Work function, density of states near the Fermi level and surface energy of films with (010) faces that contain nitrogen

Calculated work function, density of states near the Fermi level and surface energy for 7 films with (010) faces that contain nitrogen (LDA, VASP).

| crystal | crystal structure | film | work function (eV) | DOS within 0.2 eV of the Fermi level (states/eV per atom) | surface energy (J/m²) |
|---|---|---|---|---|---|
| NbWCN(010) | Cm | 4.4 Å | 4.37 | 0.82 | 3.783 |
| HfTiN2(010) | C2/m | 4.6 Å | 3.74 | 0.65 | 3.366 |
| TaNb2CN2(010) | Immm | 6.6 Å | 3.65 | 0.61 | 1.802 |
| Ta2NbN3(010) | Ima2 | 8.9 Å | 4.78 | 0.54 | 3.731 |
| Ta2VCN2(010) | Amm2 | 17.8 Å | 4.46 | 0.49 | 3.934 |
| Ta2NbCN2(010) | Amm2 | 18.2 Å | 4.69 | 0.39 | 3.817 |
| Ti6C5N(010) | C2/m | 13.5 Å | 4.29 | 0.32 | 4.244 |

- On the whole, crystals with a higher density of states near the Fermi level have a lower surface energy, though not without exception.
- Compare NbWCN(010) with TaNb2CN2(010): NbWCN(010) has the higher density of states near the Fermi level (0.82 states/eV per atom against 0.61 states/eV per atom) but the higher surface energy (3.783 J/m² against 1.802 J/m²).
- Range of density of states near the Fermi level: from 0.32 states/eV per atom for Ti6C5N(010) up to 0.82 states/eV per atom for NbWCN(010).